**Minimum direct gap and effective hole mass calculated for crystals that contain chlorine**

We consider 6 crystals that contain chlorine. Their minimum direct gap and effective hole mass were calculated at the AM05 level with VASP and are listed in the table. The calculations start from structures that had been relaxed with PBEsol.

| crystal | minimum direct gap (eV) | hole mass (mₑ) |
|---|---|---|
| Cs2Ge2BrCl5 (Cmmm) | 0.500 | 0.059 |
| Cs2Sn2BrCl5 (Cmmm) | 0.506 | 0.063 |
| Mg2Ge2N3Cl3 (R3) | 1.917 | 1.365 |
| SrClF (P4/nmm) | 5.835 | 1.473 |
| BaClF (P4/nmm) | 5.354 | 1.476 |
| CaH12Cl2O6 (P321) | 5.245 | 1.801 |

In general, the minimum direct gap is larger where the effective hole mass is larger, with some exceptions. Compared with SrClF, CaH12Cl2O6 has a larger effective hole mass (1.801 mₑ versus 1.473 mₑ) but a minimum direct gap that is smaller (5.245 eV versus 5.835 eV), contrary to the general tendency. Of all entries, SrClF shows the largest minimum direct gap and Cs2Ge2BrCl5 the smallest, at 5.835 eV and 0.500 eV respectively.